The following table presents calculated values of the surface energy and mean nearest-neighbour distance for 12 films with (10-10) faces that contain oxygen. The calculations were performed in UPET 0.3.1 with PET-OMat-S.

| crystal | crystal structure | film | surface energy (J/m²) | mean nearest-neighbour distance (Å) |
|---|---|---|---|---|
| Mg2CdO3(10-10) | P-3m1 | 10.8 Å | 2.2 | 2.048 |
| Ti2O(10-10) | CdI2 type | 10.3 Å | 2.1 | 2.090 |
| CrAgO2(10-10) | R-3m | 4.4 Å | 1.9 | 1.960 |
| MgNiO2(10-10) | R-3m | 3.5 Å | 1.8 | 2.004 |
| KAlMo2O8(10-10) | P-3m1 | 9.7 Å | 1.8 | 1.816 |
| BeO(10-10) | wurtzite | 9.3 Å | 1.3 | 1.596 |
| Ce2ZrO6(10-10) | P-3m1 | 13.0 Å | 1.2 | 2.164 |
| MgCd2O3(10-10) | P-3m1 | 5.6 Å | 1.1 | 2.066 |
| Mg2Zn3CdO6(10-10) | P31m | 14.9 Å | 1.1 | 1.982 |
| ZnO(10-10) | wurtzite | 14.2 Å | 0.9 | 1.957 |
| GaInO3(10-10) | P6_3/mmc | 8.6 Å | 0.9 | 1.991 |
| BaZnO2(10-10) | P3_121 | 11.9 Å | 0.8 | 2.101 |

The surface energy does not appear to follow the mean nearest-neighbour distance in any consistent way across this set of crystals. Among the 3 crystals that contain zinc, the surface energy averages 0.9 J/m², whereas the remaining crystals average 1.6 J/m². Of the crystals in the table, Mg2CdO3(10-10) has the highest surface energy (2.2 J/m²) and BaZnO2(10-10) the lowest (0.8 J/m²).